Results for crystals of space group R3m that contain tellurium: formation energies

Below are 8 crystals of space group R3m that contain tellurium with their formation energies. The values come from calculations with PET-OMAD-S, run in UPET 0.3.1. The mean atomic mass needs no calculation. The formula alone fixes it.

<table>
<tr><th>crystal</th><th>formation energy (eV/atom)</th><th>mean atomic mass (u)</th></tr>
<tr><td>Cs4SnTeS3</td><td>-0.957</td><td>97.13</td></tr>
<tr><td>Hg5Te4Se</td><td>-0.140</td><td>159.23</td></tr>
<tr><td>Be2Cd2HgTe5</td><td>-0.235</td><td>108.14</td></tr>
<tr><td>Zn3Hg2TeS4</td><td>-0.474</td><td>85.32</td></tr>
<tr><td>Zn2Cd2Te3Se</td><td>-0.430</td><td>102.17</td></tr>
<tr><td>Zn2BeHg2Te5</td><td>-0.237</td><td>117.90</td></tr>
<tr><td>SnPb3Te4</td><td>-0.350</td><td>156.34</td></tr>
<tr><td>BiTe3</td><td>0.019</td><td>147.94</td></tr>
</table>

- In general, the higher the formation energy, the higher the mean atomic mass.
- Not every pair fits. For Be2Cd2HgTe5 the formation energy is -0.235 eV/atom, for SnPb3Te4 it is -0.350 eV/atom, so Be2Cd2HgTe5 has the higher formation energy. Its mean atomic mass, 108.14 u, is still lower than that of SnPb3Te4, 156.34 u.
- BiTe3 has the highest formation energy in the table, 0.019 eV/atom. Cs4SnTeS3 has the lowest formation energy, -0.957 eV/atom.